Using VASP at the HSE06 level, I obtained the ionisation energy and minimum direct gap for 15 films with (010) faces, as tabulated below. All structures were relaxed with r2SCAN prior to the calculations reported here.

| crystal | crystal structure | film | ionisation energy (eV) | minimum direct gap (eV) |
|---|---|---|---|---|
| PbTe(010) | NiAs type | 11.6 Å | 4.98 | 0.79 |
| Al3Sb2As(010) | Imm2 | 12.7 Å | 5.34 | 1.77 |
| In3SbAsP(010) | Cm | 6.6 Å | 5.27 | 1.45 |
| Sn2Te5(010) | C2/m | 6.4 Å | 4.64 | 0.41 |
| PbO2(010) | Pbcn | 8.9 Å | 8.50 | 1.38 |
| AlGaIn2P4(010) | Cm | 10.0 Å | 5.80 | 2.15 |
| CuAgS(010) | Cmcm | 10.1 Å | 5.53 | 1.90 |
| GaIn4Sb3As2(010) | Cm | 6.7 Å | 5.10 | 1.14 |
| AlBN2(010) | Pmc2_1 | 10.1 Å | 6.03 | 3.38 |
| V2O5(010) | Pmmn | 11.7 Å | 7.60 | 3.02 |
| AgSbSe(010) | Pnma | 4.3 Å | 5.30 | 0.81 |
| MgSc2GeO6(010) | P2_1/c | 10.6 Å | 7.42 | 4.63 |
| Sc2GeTe3Se(010) | Imm2 | 11.6 Å | 4.88 | 1.34 |
| Sn3Te2Se(010) | C2/m | 13.1 Å | 4.70 | 0.90 |
| MgZn2CdS4(010) | Cm | 7.8 Å | 6.91 | 3.64 |

Crystals with a higher ionisation energy tend to have a larger minimum direct gap as well. An exception: PbO2(010) has a higher ionisation energy than AlGaIn2P4(010) (8.50 eV against 5.80 eV), yet its minimum direct gap of 1.38 eV is smaller than the 2.15 eV of AlGaIn2P4(010).

The mean minimum direct gap is 0.86 eV for the 4 crystals that contain tellurium and 2.30 eV for those that do not. I find the largest minimum direct gap for MgSc2GeO6(010) and the smallest for Sn2Te5(010), at 4.63 eV and 0.41 eV respectively.